## Overview of mean nearest-neighbour distance, formation energy and effective electron mass for crystals that contain selenium

I've put the mean nearest-neighbour distance, formation energy and effective electron mass of 9 crystals that contain selenium into the table below. The figures come from r2SCAN calculations run in the unnamed code. The mean atomic masses come straight from the chemical formulae rather than from the calculations.

| crystal | structure | mean atomic mass (u) | mean nearest-neighbour distance (Å) | formation energy (eV/atom) | electron mass (mₑ) |
|---|---|---|---|---|---|
| Li2Ga2SeS3 | C2 | 41.1 | 2.34 | -1.17 | 0.35 |
| MgZn2Se3 | Pmm2 | 65.3 | 2.48 | -1.04 | 0.16 |
| NaLiSe2 | P-3m1 | 47.0 | 2.66 | -0.98 | 0.31 |
| Zn5Cd2Se7 | R3m | 78.9 | 2.48 | -0.80 | 0.12 |
| Mg2Cd2HgTe3Se2 | C2 | 101.5 | 2.67 | -0.76 | 0.14 |
| Zn4Cd2Te2SeS3 | Cm | 76.4 | 2.45 | -0.71 | 0.14 |
| LiAsSe2 | R-3m | 60.0 | 2.72 | -0.57 | 0.18 |
| ZnHgSe2 | Pna2_1 | 106.0 | 2.51 | -0.54 | 0.05 |
| GaPSe2S2 | C2 | 53.8 | 2.15 | -0.45 | 0.80 |

The table suggests that the effective electron mass tends to be smaller in crystals whose mean atomic mass is higher, at least as a rule. Mg2Cd2HgTe3Se2 goes against this: its mean atomic mass is higher than that of Zn5Cd2Se7 (101.5 u against 78.9 u), yet its effective electron mass is larger (0.14 mₑ against 0.12 mₑ).

These results don't show whether each crystal can be made, and a few of them have only ever existed on paper.